For 9 gold-doped crystals, the substitution energy, maximum gap near the Fermi level and distance to the site's neighbours given below were computed with the unnamed code at the HSE06 level.

```
crystal     crystal structure                      defect  substitution energy (eV)  max. gap near the Fermi level (eV)  mean distance to neighbours (Å)
ZnCdSi2As4                I-4  Au-doped, cell of 64 atoms                       1.4                                1.00                             2.54
Ag2SiTe3               Cmc2_1  Au-doped, cell of 36 atoms                       0.3                                1.19                             2.76
InGaZnO4                  R3m  Au-doped, cell of 28 atoms                       5.3                                1.53                             2.21
In2O3                    R-3c  Au-doped, cell of 30 atoms                       5.9                                1.54                             2.21
Mg2CdSeS2              Cmc2_1  Au-doped, cell of 36 atoms                       4.3                                1.75                             2.57
ZrO2                 P4_2/nmc  Au-doped, cell of 48 atoms                      13.1                                1.92                             1.99
BeSe              zinc blende  Au-doped, cell of 54 atoms                       3.5                                2.68                             2.50
LiTaO3                    R3c  Au-doped, cell of 70 atoms                      12.8                                3.51                             1.98
LiNbO3                    R3c  Au-doped, cell of 40 atoms                       5.8                                3.65                             2.55
```

The data indicate an inverse tendency: where the substitution energy is higher, the distance to the site's neighbours is mostly smaller. One departure from the trend concerns Au-doped Mg2CdSeS2 and Au-doped ZnCdSi2As4: the substitution energy of Au-doped Mg2CdSeS2 is higher (4.3 eV versus 1.4 eV), yet its distance to the site's neighbours (2.57 Å) is larger than that of Au-doped ZnCdSi2As4 (2.54 Å). Likewise, Au-doped LiNbO3 does not follow the trend when compared with Au-doped BeSe: its substitution energy is higher (5.8 eV against 3.5 eV), whereas its distance to the site's neighbours, at 2.55 Å, is larger than the 2.50 Å of Au-doped BeSe. Defect energies are reported for neutral defects, with atoms exchanged against the pure elements.